### Work function and net spin moment per atom of films that contain cobalt from calculation

All values of work function and net spin moment per atom in the table refer to 11 films that contain cobalt and were computed with SIESTA at the WC level. All calculations were carried out on structures that had been relaxed beforehand using PBEsol.

| crystal | crystal structure | film | work function (eV) | net moment per atom (μB) |
|---|---|---|---|---|
| BaCo2As2(101) | I4/mmm | 7.4 Å | 3.4 | 0.00 |
| VAlCo2(110) | Heusler | 4.0 Å | 4.5 | 0.00 |
| SrCo2P2(101) | I4/mmm | 3.5 Å | 4.3 | 0.34 |
| AlCoCu(110) | I4mm | 4.0 Å | 4.4 | 0.36 |
| Co3Mo(0001) | P6_3/mmc | 6.0 Å | 4.8 | 0.43 |
| Co2C(100) | Pnnm | 4.3 Å | 4.5 | 0.48 |
| CoCu(001) | P2/m | 12.1 Å | 5.0 | 0.81 |
| CoNiPd2(110) | Pmm2 | 8.5 Å | 5.0 | 0.84 |
| CoAg(11-20) | WC type | 8.0 Å | 4.1 | 0.84 |
| GaCo3(0001) | P6_3/mmc | 8.1 Å | 4.7 | 1.07 |
| Fe5CoNi4(110) | P2/m | 8.5 Å | 4.2 | 1.79 |

Within this table, the net spin moment per atom and the work function show no clear relation to each other.